# Results for crystals that contain fluorine: band gap and effective electron mass

Listed below are 8 crystals that contain fluorine with their band gap and effective electron mass. All values were calculated with PBE+U, using SIESTA.

| crystal | structure | band gap (eV) | electron mass (mₑ) |
|---|---|---|---|
| Cs2CuSbF6 | P4/mmm | 0.33 | 0.445 |
| CsRbMnHgF6 | P4_2/mmc | 1.35 | 0.525 |
| VF2 | rutile | 1.97 | 0.536 |
| HfNF | half-Heusler | 3.85 | 1.171 |
| LiCrF4 | I4_1/amd | 1.84 | 2.366 |
| CsNaMnF6 | F-43m | 3.22 | 3.810 |
| RbKNiF6 | F-43m | 2.26 | 4.058 |
| CsKMnF6 | F-43m | 3.31 | 4.342 |

At the top of the range in effective electron mass stands CsKMnF6, with 4.342 mₑ. At the bottom stands Cs2CuSbF6, with 0.445 mₑ. Crystals with a larger effective electron mass mostly have a larger band gap as well. One exception: RbKNiF6 has a larger effective electron mass than HfNF, 4.058 mₑ against 1.171 mₑ, but a smaller band gap, 2.26 eV against 3.85 eV.